The table below lists the minimum direct gaps of 8 crystals that contain gallium, calculated with r2SCAN50 in VASP. Structural relaxation was carried out separately, with r2SCAN, prior to these calculations. The mean atomic mass is not a result of the calculations. It follows directly from the chemical formula.

| crystal | mean atomic mass (u) | minimum direct gap (eV) |
|---|---|---|
| Ga4BiP3 (P-43m) | 72.60 | 2.6 |
| Ga4SbP3 (P-43m) | 61.70 | 3.1 |
| Ga4AsP3 (P-43m) | 55.84 | 3.9 |
| Ga3In2N5 (R3m) | 50.88 | 4.0 |
| Ga3In2P5 (R3m) | 59.37 | 4.0 |
| GaP (wurtzite) | 50.35 | 4.5 |
| GaP (zinc blende) | 50.35 | 5.4 |
| ScGa5N6 (P-4m2) | 39.80 | 6.0 |

Of all entries, ScGa5N6 has the largest minimum direct gap (6.0 eV) and Ga4BiP3 the smallest (2.6 eV). Crystals with a larger minimum direct gap tend to have a lower mean atomic mass. Compare Ga3In2P5 and Ga4AsP3: the minimum direct gap is 4.0 eV for Ga3In2P5 and 3.9 eV for Ga4AsP3, so Ga3In2P5 has the larger minimum direct gap. Its mean atomic mass, however, is higher: 59.37 u against 55.84 u.